The values in the table are computed ones: the change in volume per atom and distance to the site's neighbours of 12 point defects in crystals that contain hafnium, from PET-MAD-S 1.6 runs in UPET.

```
crystal,crystal structure,defect,change in volume (%),mean distance to neighbours (Å)
Hf3CN2,P-3m1,16.7% Pb,12.116,2.89
HfTiSi2,P2_1/m,25% Al,3.180,2.68
HfTiVN3,P3m1,16.7% O,0.881,2.31
HfTiCN,R3m,12.5% Zr,0.180,2.25
Zr2Hf2CN3,R-3m,16.7% O,0.113,2.37
HfMoN2,P-6m2,"Na-doped, cell of 36 atoms",-0.237,2.36
ZrHf,WC type,"Ta-doped, cell of 36 atoms",-0.711,3.15
Zr3Hf2NbN6,P3m1,16.7% Ta,-1.040,2.23
Zr2Hf3N5,R-3m,"Ti-doped, cell of 30 atoms",-1.058,2.23
Hf5Te4,I4/m,"Br-doped, cell of 27 atoms",-1.176,2.89
HfAl,P4/mmm,12.5% Nb,-1.178,2.93
HfTiW2O8,Cmm2,12.5% H,-1.958,1.93
```

In the distance to the site's neighbours column the two ends are Ta-doped ZrHf and HfTiW2O8 with 12.5% H: Ta-doped ZrHf has the largest distance to the site's neighbours with 3.15 Å, and HfTiW2O8 with 12.5% H the smallest distance to the site's neighbours with 1.93 Å. Knowing the distance to the site's neighbours of a crystal in this table tells you little about its change in volume per atom. If we split the table into the 7 crystals that contain nitrogen and the rest, the mean distance to the site's neighbours comes out at 2.38 Å and 2.72 Å respectively.